# Films with (001) faces: mean nearest-neighbour distance, density of states near the Fermi level and surface energy

Below are mean nearest-neighbour distance, density of states near the Fermi level and surface energy of 9 films with (001) faces. We calculated them with SIESTA at the WC level.

| crystal | crystal structure | film | mean nearest-neighbour distance (Å) | DOS within 0.2 eV of the Fermi level (states/eV per atom) | surface energy (J/m²) |
|---|---|---|---|---|---|
| CrO2(001) | P4_2/mnm | 7.2 Å | 1.78 | 0.141 | 1.907 |
| MoO2(001) | P4_2/mnm | 6.7 Å | 1.92 | 0.238 | 1.728 |
| PdSi(001) | Pnma | 6.2 Å | 2.43 | 0.455 | 1.869 |
| TiAl2(001) | I4_1/amd | 12.1 Å | 2.72 | 0.492 | 1.837 |
| VO2(001) | P4_2/mnm | 5.4 Å | 1.79 | 0.699 | 1.319 |
| Al2CoNi(001) | P2_1 | 13.7 Å | 2.38 | 0.725 | 2.825 |
| AgW2(001) | Fmmm | 6.9 Å | 2.71 | 0.957 | 4.160 |
| VNi2(001) | Immm | 15.0 Å | 2.48 | 1.085 | 3.396 |
| FeCo(001) | Cmme | 7.9 Å | 2.38 | 1.297 | 3.108 |

- A higher surface energy mostly goes with a higher density of states near the Fermi level here.
- The tendency does not hold for CrO2(001) compared with VO2(001). CrO2(001) has the higher surface energy, 1.907 J/m² against 1.319 J/m². Its density of states near the Fermi level of 0.141 states/eV per atom is still lower than the 0.699 states/eV per atom of VO2(001).
- Of all entries, FeCo(001) has the highest density of states near the Fermi level, 1.297 states/eV per atom. CrO2(001) has the lowest one, 0.141 states/eV per atom.
- 3 crystals in the table contain oxygen. Their mean density of states near the Fermi level is 0.359 states/eV per atom, compared with 0.835 states/eV per atom for the remaining ones.